Listed below are 9 crystals that contain germanium and their band gap and volume per atom, each computed in VASP with revPBE+D3(BJ).

| crystal | structure | band gap (eV) | volume per atom (Å³) |
|---|---|---|---|
| Ge3Pb | P3m1 | 0.000 | 27.65 |
| Ge3Sn | P3m1 | 0.000 | 26.04 |
| Ca3GeO | Pm-3m | 0.000 | 20.30 |
| SrGaGeH | P3m1 | 0.510 | 18.63 |
| Sr2CaGa3Ge3H3 | R3 | 0.473 | 18.04 |
| SrCa2Ga3Ge3H3 | R3 | 0.436 | 17.43 |
| CaGaGeH | P3m1 | 0.403 | 16.81 |
| Ge3Sn3N8 | R3 | 0.768 | 13.10 |
| SiGeO4 | Cmmm | 2.819 | 8.76 |

An inverse relation between volume per atom and band gap is observed: a larger volume per atom mostly goes with a smaller band gap. Compare SrGaGeH and CaGaGeH: the volume per atom is larger for SrGaGeH (18.63 Å³ against 16.81 Å³), whereas the band gap of SrGaGeH is larger (0.510 eV against 0.403 eV). This does not follow the tendency. Measured band gaps are usually larger than those calculated with revPBE+D3(BJ).